**Hydrogen vacancies in crystals that contain hydrogen, calculated outward shift of the neighbours and maximum shift of a host atom**

The outward shift of the neighbours and maximum shift of a host atom of 8 hydrogen vacancies in crystals that contain hydrogen in this table come from PET-OMat-S+D3(BJ) calculations in UPET 0.3.1.

```
crystal,crystal structure,defect,mean outward shift of neighbours (Å),max. shift of a host atom (Å)
Sr2FeH6,Fm-3m,"H vacancy, cell of 35 atoms",0.021,0.1
LuHS,P4/nmm,"H vacancy, cell of 23 atoms",0.000,0.1
CsCaH3,cubic perovskite,"H vacancy, cell of 39 atoms",0.120,0.1
KLaZnH6,P3m1,"H vacancy (site 2 of 2), cell of 53 atoms",0.186,0.2
CsKMnH6,F-43m,"H vacancy, cell of 35 atoms",0.189,0.2
AlH3,Fd-3m,"H vacancy, cell of 63 atoms",0.252,0.3
LiH2N,I-4,"H vacancy (site 1 of 2), cell of 31 atoms",0.025,0.6
LiH3CS3,Pna2_1,"H vacancy (site 3 of 3), cell of 63 atoms",0.541,1.0
```

A larger maximum shift of a host atom is mostly found in crystals whose outward shift of the neighbours is larger. The trend fails for the H vacancy in CsKMnH6 against the H vacancy in LiH2N. Outward shift of the neighbours: 0.189 Å and 0.025 Å. Maximum shift of a host atom: 0.2 Å and 0.6 Å. So the H vacancy in CsKMnH6 has the larger outward shift of the neighbours, yet its maximum shift of a host atom is smaller.